7 crystals that contain vanadium were calculated with r2SCAN in VASP 6.6.1. The table gives their maximum atomic spin moments. The calculations used structures previously relaxed with PBE+U. Mean atomic mass needs no calculation. The formula fixes it.

```
crystal           mean atomic mass (u)  max. spin moment of an atom (μB)
CaV2O5 (Pmmn)                    27.74                              1.01
VTl5F8 (R-3m)                    87.49                              1.85
ScV2F11 (I4/mcm)                 25.42                              0.98
NbVSbO6 (P-1)                    40.18                              1.02
RbLi6VO6 (R-3m)                  19.57                              0.00
Rb2VTlF6 (P-1)                   54.02                              1.85
NbV3Ag2O8 (Cc)                   42.10                              1.84
```

The mean atomic mass and the maximum atomic spin moment tend to increase together across the table. Averaged over the 4 crystals that contain oxygen, the maximum atomic spin moment is 0.97 μB. The remaining entries average 1.56 μB.